# Point defects in crystals that contain tungsten: calculated distance to the site's neighbours, change in volume per atom and maximum gap near the Fermi level

The following table summarizes calculated distance to the site's neighbours, change in volume per atom and maximum gap near the Fermi level for 15 point defects in crystals that contain tungsten. The calculations employed rev-vdW-DF2 as implemented in VASP.

| crystal | crystal structure | defect | mean distance to neighbours (Å) | change in volume (%) | max. gap near the Fermi level (eV) |
|---|---|---|---|---|---|
| W2TeSe2S | P3m1 | P-doped, cell of 24 atoms | 2.43 | -1.2 | 0.24 |
| WMo2Se2S4 | P3m1 | Br-doped, cell of 36 atoms | 2.63 | 0.2 | 0.24 |
| WMoSe2S2 | Pm | 25% P | 2.42 | -0.6 | 0.28 |
| W4TeSe3S4 | Pm | 25% Cr | 2.40 | -2.3 | 0.36 |
| WSeS | P3m1 | 25% As | 2.62 | -1.2 | 0.37 |
| WMoTeSe3 | P3m1 | Cr-doped, cell of 24 atoms | 2.48 | -0.8 | 0.41 |
| WMoSe3S | P3m1 | Br-doped, cell of 36 atoms | 2.65 | -0.3 | 0.45 |
| WTeSe | P-6m2 | Nb-doped, −0.5% biaxial strain in the (0001) plane, cell of 24 atoms | 2.77 | 0.6 | 0.47 |
| WMoTe3Se | P3m1 | S-doped, cell of 24 atoms | 2.44 | -0.7 | 0.51 |
| WMo3Te6Se2 | P3m1 | Br-doped, cell of 36 atoms | 2.70 | -0.1 | 0.53 |
| WMoTe4 | P-3m1 | Ta-doped, cell of 36 atoms | 2.78 | 0.4 | 0.59 |
| WMoS4 | P-6m2 | P-doped, −1% biaxial strain in the (0001) plane, cell of 24 atoms | 2.41 | -1.8 | 0.68 |
| WSe2 | P6_3/mmc | As-doped, cell of 24 atoms | 2.54 | -0.8 | 0.72 |
| W2TeSe3 | P3m1 | 8.33% Cl | 2.51 | -1.1 | 0.73 |
| WTe2 | P6_3/mmc | Se-doped, cell of 24 atoms | 2.56 | -1.1 | 0.79 |

A larger distance to the site's neighbours is, for the most part, accompanied by a larger change in volume per atom. This tendency is not without exceptions. Although WSeS with 25% As has the larger distance to the site's neighbours (2.62 Å against 2.42 Å for WMoSe2S2 with 25% P), its change in volume per atom of -1.2 % is smaller than that of WMoSe2S2 with 25% P, -0.6 %. Another deviation is found for Se-doped WTe2 relative to S-doped WMoTe3Se. Despite a larger distance to the site's neighbours (2.56 Å versus 2.44 Å), Se-doped WTe2 has a change in volume per atom of -1.1 %, which is smaller than the -0.7 % obtained for S-doped WMoTe3Se. Although Br-doped WMo2Se2S4 and WSeS with 25% As have nearly the same distance to the site's neighbours (2.63 Å and 2.62 Å), their change in volume per atom differs clearly, at 0.2 % and -1.2 %.